The table lists the shear modulus, formation energy and Poisson's ratio of 19 crystals of space group P4/mmm, calculated with PET-OMAD-S in UPET.

| crystal | shear modulus (GPa) | formation energy (eV/atom) | Poisson's ratio |
|---|---|---|---|
| Na2BrCl | 13.6 | -1.74 | 0.252 |
| CaPbS2 | 31.3 | -1.37 | 0.267 |
| TaNbCN | 154.5 | -0.90 | 0.287 |
| TiTaC2 | 171.1 | -0.89 | 0.239 |
| NaScPd2 | 21.7 | -0.54 | 0.306 |
| Al2CuRu | 85.8 | -0.53 | 0.272 |
| ZrSiCN | 138.0 | -0.46 | 0.209 |
| In2Pt8P | 59.8 | -0.43 | 0.371 |
| CaIn2Sn | 22.1 | -0.42 | 0.288 |
| Ti2NbAl5 | 71.1 | -0.36 | 0.229 |
| CdSnTeSe | 24.6 | -0.33 | 0.301 |
| Ti2Al5Mo | 67.2 | -0.31 | 0.267 |
| Nb2SiN | 82.4 | -0.31 | 0.318 |
| Al3Cu | 38.7 | -0.09 | 0.313 |
| AgAu | 38.0 | -0.06 | 0.371 |
| NbW3 | 97.8 | -0.03 | 0.332 |
| LuYMg6 | 17.0 | -0.02 | 0.318 |
| Zn2AsH | 29.8 | 0.12 | 0.341 |
| AgMo3 | 56.3 | 0.40 | 0.371 |

Of these crystals, AgMo3 has the highest formation energy, at 0.40 eV/atom, and Na2BrCl the lowest formation energy, at -1.74 eV/atom. Where the Poisson's ratio is higher, the formation energy is mostly higher as well.

The tendency fails for TaNbCN compared with Ti2NbAl5: Poisson's ratio 0.287 against 0.229, yet formation energy -0.90 eV/atom against -0.36 eV/atom, so its formation energy is lower despite its higher Poisson's ratio. Likewise, the Poisson's ratio of In2Pt8P is higher than that of Al3Cu (0.371 against 0.313), while its formation energy is lower (-0.43 eV/atom against -0.09 eV/atom).